With r2SCAN in VASP, the band gaps were calculated for 8 crystals of space group Imm2 that contain sulfur. The results are listed in the table. Before these calculations, the structures had been relaxed with PBE. No calculation gives the mean atomic mass. It is read from the formula.

```
crystal    band gap (eV)  mean atomic mass (u)
Hg3TeSeS             0.0                 140.1
PtWSe2S2             0.0                 100.2
HfPtSe2S2            0.6                  99.3
Pb3TeSeS             0.7                 143.4
Cd3Se2S              1.1                  87.9
Zn5TeSe3S            1.5                  72.3
Zn3TeSeS             1.5                  72.5
Mg3Se2S              3.3                  43.8
```

A tendency is seen between band gap and mean atomic mass. Where the band gap is larger, the mean atomic mass is mostly lower. One exception is Pb3TeSeS compared with PtWSe2S2: Pb3TeSeS has the larger band gap of the two (0.7 eV against 0.0 eV), yet its mean atomic mass is higher (143.4 u against 100.2 u).